The table lists the effective hole mass, band gap and effective electron mass of 8 crystals of space group Imm2. I calculated all values with WC in FLEUR MaX-R8.1. The geometries come from a prior relaxation carried out with PBEsol.

```
crystal,hole mass (mₑ),band gap (eV),electron mass (mₑ)
CaHfAl2O6,1.25,4.187,1.1
Sc2AlN3,1.91,2.304,0.9
ScGaInN3,0.82,1.075,0.2
YScGaN3,0.57,0.886,0.3
Al2GaP2N,0.31,0.773,0.2
Al2GaSbP2,0.23,0.671,0.2
TaNbN2,0.16,0.405,0.5
GaB2P3,0.28,0.372,0.3
```

At the top of the band gap range is CaHfAl2O6 with 4.187 eV, and at the bottom is GaB2P3 with 0.372 eV. Where the band gap is larger, the effective hole mass is mostly larger too. The tendency does not hold for CaHfAl2O6 and Sc2AlN3. With 4.187 eV against 2.304 eV, CaHfAl2O6 has the larger band gap, but its effective hole mass, 1.25 mₑ, is smaller than that of Sc2AlN3, 1.91 mₑ.